Each row is one of 9 crystals of three elements. The columns hold density, volume per atom, formation energy and maximum zone-centre phonon frequency without LO shift. The values come from PBEsol calculations run in the unnamed plane-wave code.

```
crystal	structure	density (g/cm³)	volume per atom (Å³)	formation energy (eV/atom)	max. phonon at Γ, no LO shift (cm⁻¹)
NiCu2Ag	P2_1/m	9.741	12.52	0.146	287.1
TaAlO4	Pbcn	7.510	10.02	-2.996	852.0
NbMo2Si6	C222	6.154	13.59	-0.599	424.1
VGe2Sn	Pmm2	5.840	22.39	0.481	327.3
SnTeO4	Pnma	4.894	17.55	-0.918	779.6
CuInS2	P3m1	4.846	20.77	-0.445	328.7
AlGa2As3	P3m1	4.766	22.71	-0.353	363.2
NaSnP	P6_3mc	3.803	25.13	-0.316	318.1
NaPN2	I-42d	3.148	10.81	-0.745	1082.3
```

The formation energy ranges from −2.996 eV/atom for TaAlO4 to 0.481 eV/atom for VGe2Sn. The formation energies mostly run against the maximum zone-centre phonon frequencies without LO shift. A crystal with a higher maximum zone-centre phonon frequency without LO shift usually has a lower formation energy. VGe2Sn and NiCu2Ag are one exception to this. The maximum zone-centre phonon frequency without LO shift of VGe2Sn is higher (327.3 cm⁻¹ against 287.1 cm⁻¹). Its formation energy is higher (0.481 eV/atom against 0.146 eV/atom).